In the table I have put together the band gap, density and lattice parameter c of 8 crystals of space group Pmmn that contain sulfur. I calculated every value myself in SIESTA 5.4.2 at the LDA level.

| crystal | band gap (eV) | density (g/cm³) | c (Å) |
|---|---|---|---|
| Hg2TeS | 0.0 | 10.1 | 8.126 |
| MgPbS2 | 1.1 | 5.7 | 7.920 |
| CdPbS2 | 0.5 | 7.1 | 7.916 |
| ZnPbS2 | 0.2 | 6.8 | 7.825 |
| MoSnS4 | 0.0 | 4.9 | 6.258 |
| TaMoS4 | 0.0 | 6.4 | 5.560 |
| WMoS4 | 0.7 | 6.7 | 5.423 |
| VMoS4 | 0.0 | 4.7 | 5.420 |

The mean band gap is 0.6 eV among the 3 crystals that contain lead and 0.1 eV among those that do not. The band gap and the lattice parameter c do not seem to be related in any clear way here.